## Formation energy and density of crystals of space group R3m from calculation

Here we gather the calculated formation energy and density of 7 crystals of space group R3m. Every value was obtained with PBE using ABINIT 10.8.3.

| crystal | formation energy (eV/atom) | density (g/cm³) |
|---|---|---|
| Mg2AsF | −1.34 | 3.1 |
| Mg2AsCl | −0.84 | 2.4 |
| Mg2AsBr | −0.76 | 2.8 |
| ScInN2 | −0.76 | 5.1 |
| Mg2AsI | −0.66 | 3.1 |
| HfAlWC | −0.33 | 11.1 |
| InBN2 | 0.20 | 5.9 |

A general trend links the two properties, in that a higher density usually comes with a higher formation energy. Mg2AsF and Mg2AsBr run against this tendency. Mg2AsF has the higher density (3.1 g/cm³ against 2.8 g/cm³), while its formation energy of −1.34 eV/atom is lower than the −0.76 eV/atom of Mg2AsBr. The two ends of the table in density are HfAlWC, with 11.1 g/cm³, and Mg2AsCl, with 2.4 g/cm³, the former having the highest density and the latter the lowest density. A mean density of 2.9 g/cm³ is found for the 4 crystals that contain magnesium, against 7.4 g/cm³ for all the rest. No simple group trend appears in Mg2AsF 3.1 g/cm³, Mg2AsCl 2.4 g/cm³, Mg2AsBr 2.8 g/cm³, Mg2AsI 3.1 g/cm³: as one element moves down its group, the density goes up at some steps and down at others.